Listed here are density of states near the Fermi level and mean nearest-neighbour distance for 10 crystals of space group Amm2. They were obtained from calculations with VASP at the PBEsol level.

```
crystal        DOS within 0.2 eV of the Fermi level (states/eV per atom)  mean nearest-neighbour distance (Å)
Al2B2AsN3                                                            0.1                               1.6309
CdHgTeSe                                                             0.2                               2.7455
TaMoSi3Ge                                                            0.3                               2.6508
VWSi3Ge                                                              0.3                               2.5752
VMoO5                                                                0.4                               1.8530
VMoB2                                                                0.5                               2.0386
VWN2                                                                 0.5                               2.0931
V6BC3                                                                0.5                               2.0730
Sr3Ca3ZnAu2Hg                                                        0.6                               3.1409
Mn2Fe2Ni3Pt                                                          1.0                               2.4954
```

Sr3Ca3ZnAu2Hg has the largest mean nearest-neighbour distance in this set (3.1409 Å). The smallest value is that of Al2B2AsN3 (1.6309 Å). Sorting the crystals by density of states near the Fermi level gives no systematic ordering of the mean nearest-neighbour distance.